For 9 crystals that contain chromium, we calculated the maximum atomic spin moments with PBE+U in FLEUR, and the results are collected below. For the structures, we used geometries relaxed with PBE. The mean atomic mass is not a calculated result. It follows directly from the chemical formula.

```
crystal             mean atomic mass (u)  max. spin moment of an atom (μB)
NaCrSeS (R3m)                         47                             3.106
SrNbCrPbO6 (F-43m)                    54                             2.619
BaNbCrPbO6 (F-43m)                    59                             2.635
CrAgSeS (R3m)                         68                             3.130
MgCr2O4 (spinel)                      27                             2.765
LuCrO3 (R-3c)                         55                             2.584
Cr2CdS4 (spinel)                      49                             2.996
CaNbCrPbO6 (F-43m)                    49                             2.611
LaCrO3 (R-3c)                         48                             2.578
```

The maximum atomic spin moment ranges from 2.578 μB for LaCrO3 up to 3.130 μB for CrAgSeS. There is no clear trend linking the mean atomic mass to the maximum atomic spin moment in this set. In CaNbCrPbO6 2.611 μB, SrNbCrPbO6 2.619 μB, BaNbCrPbO6 2.635 μB, where only one element moves down its group of the periodic table, the maximum atomic spin moment goes up each time.